# Crystals that contain selenium compared by minimum direct gaps

The table lists minimum direct gaps for 9 crystals that contain selenium, calculated at the HSE06 level with VASP. All crystal structures had been relaxed with PBE prior to these calculations. The mean atomic mass is not a calculated result but follows from the formula.

```
crystal     structure  minimum direct gap (eV)  mean atomic mass (u)
SnSe2          P6_222                     0.87                  92.2
K3GaSe3        P2_1/c                     3.14                  60.6
MgSe        rock salt                     3.39                  51.6
RuSe2            Pnnm                     1.89                  86.3
KNbCu2Se4        Ama2                     2.34                  71.9
Mg5Se3S2        I-4m2                     3.70                  42.3
CdHgSeS          P3m1                     0.73                 106.0
SnPb2Te2Se      P-3m1                     0.78                 144.5
NaYbSe2          R-3m                     3.93                  88.5
```

The minimum direct gap is largest for NaYbSe2, at 3.93 eV, and smallest for CdHgSeS, at 0.73 eV. Where the minimum direct gap is larger, the mean atomic mass is usually lower. NaYbSe2 and K3GaSe3 run against this trend. The minimum direct gap of NaYbSe2 is larger (3.93 eV against 3.14 eV), but its mean atomic mass is higher (88.5 u against 60.6 u).